Fermi velocity and mean nearest-neighbour distance in crystals of space group R-3m

I ran WC calculations in SIESTA 5.4.2 for 18 crystals of space group R-3m, and the table collects the resulting Fermi velocity and mean nearest-neighbour distance.

| crystal | mean Fermi velocity (×10⁵ m/s) | mean nearest-neighbour distance (Å) |
|---|---|---|
| NiCuO2 | 2.18 | 1.85 |
| Cd2NF | 2.33 | 2.38 |
| NiAuO2 | 2.80 | 1.98 |
| TiCuO2 | 3.05 | 1.91 |
| NiRh | 3.24 | 2.57 |
| CoNi | 3.48 | 2.44 |
| CoCu | 3.49 | 2.47 |
| Ti2AlC | 3.95 | 2.30 |
| TiMo | 4.17 | 2.67 |
| ZnNi | 4.30 | 2.50 |
| SiSn | 4.37 | 2.55 |
| TaAl | 4.89 | 2.87 |
| TaVC2 | 5.01 | 2.13 |
| Sr2N | 5.12 | 2.58 |
| LiPd | 7.49 | 2.61 |
| HgPSe2 | 7.56 | 2.73 |
| CuPt | 7.65 | 2.65 |
| InCu | 11.88 | 2.76 |

If I sort the table by mean nearest-neighbour distance, TaAl comes out on top at 2.87 Å and NiCuO2 at the bottom at 1.85 Å. I see a general tendency for the mean nearest-neighbour distance to be larger when the Fermi velocity is higher. It is a tendency, not a law. The tendency does not hold for TaVC2 compared with NiRh. Although the Fermi velocity of TaVC2 is higher (5.01 ×10⁵ m/s against 3.24 ×10⁵ m/s), its mean nearest-neighbour distance, 2.13 Å, is smaller than the 2.57 Å of NiRh.